**Crystals that contain tantalum and their calculated Debye temperature and product of resistivity and mean free path**

This table reports calculated Debye temperature and product of resistivity and mean free path for 15 crystals that contain tantalum. The calculations used PBEsol in VASP.

| crystal | structure | elastic Debye temperature (K) | resistivity × mean free path (×10⁻¹⁶ Ω m²) |
|---|---|---|---|
| HfTaC2 | P4/mmm | 577.64 | 9.687 |
| HfTaB4 | Immm | 696.22 | 9.233 |
| Ta3Mo | P4/mmm | 256.50 | 4.936 |
| TaMo3 | Cmmm | 404.88 | 8.395 |
| TaCo2Ru | P4/mmm | 465.32 | 6.526 |
| TaAlCoPt | P4mm | 388.87 | 12.826 |
| TaNbGe | P3m1 | 242.70 | 13.597 |
| Ta3GaRu2 | P4/mmm | 303.98 | 12.147 |
| TiTaRu2 | P4/mmm | 348.93 | 9.354 |
| TaIr3 | Cu3Au type | 437.77 | 13.137 |
| TaPt3 | Cu3Au type | 268.40 | 8.151 |
| TaCo2Ir | P4/mmm | 454.45 | 9.883 |
| TaNbC | P3m1 | 457.39 | 26.798 |
| TaNbN | P4/nmm | 440.84 | 9.219 |
| Ta3MoN2 | P3m1 | 404.52 | 9.573 |

The table reveals no consistent connection between product of resistivity and mean free path and Debye temperature. With almost equal product of resistivity and mean free path, 9.233 ×10⁻¹⁶ Ω m² for HfTaB4 and 9.219 ×10⁻¹⁶ Ω m² for TaNbN, the two crystals still differ markedly in Debye temperature, at 696.22 K and 440.84 K.